Crystals that contain selenium compared by density of states near the Fermi level and Fermi velocity

None of the numbers in this table were measured. They are the density of states near the Fermi level and Fermi velocity of 8 crystals that contain selenium, computed with AM05 in Elk 10.4.9. These calculations start from structures that had already been relaxed, using PBEsol rather than the method applied here. One column is different in kind: the mean atomic mass is simply worked out from the formula of each crystal.

| crystal | DOS within 0.2 eV of the Fermi level (states/eV per atom) | mean atomic mass (u) | mean Fermi velocity (×10⁵ m/s) |
|---|---|---|---|
| ScSe (rock salt) | 0.6 | 62.0 | 6.7 |
| CrNiSe2 (P-3m1) | 0.7 | 67.2 | 3.3 |
| NiSe (NiAs type) | 0.6 | 68.8 | 4.2 |
| CuSe (P4_2/mmc) | 0.3 | 71.3 | 7.7 |
| CuSe (rock salt) | 0.5 | 71.3 | 8.6 |
| Cu2TeSe (P-6m2) | 0.5 | 83.4 | 7.0 |
| CdSnSe2 (P4/mmm) | 0.2 | 97.3 | 7.3 |
| LaSe (rock salt) | 0.6 | 108.9 | 6.6 |

On the whole, the Fermi velocity and the density of states near the Fermi level move in opposite directions: where the Fermi velocity is higher, the density of states near the Fermi level is usually lower. Compare CuSe (rock salt) and CdSnSe2: the Fermi velocity is higher for CuSe (rock salt) (8.6 ×10⁵ m/s, against 7.3 ×10⁵ m/s), while the density of states near the Fermi level is higher (0.5 states/eV per atom, against 0.2 states/eV per atom). If we separate the 3 crystals that contain copper from the rest, the mean Fermi velocity comes to 7.8 ×10⁵ m/s for that group and 5.6 ×10⁵ m/s for the others. No crystal here exceeds CuSe (rock salt) in Fermi velocity, which reaches 8.6 ×10⁵ m/s, and none falls below CrNiSe2, at 3.3 ×10⁵ m/s.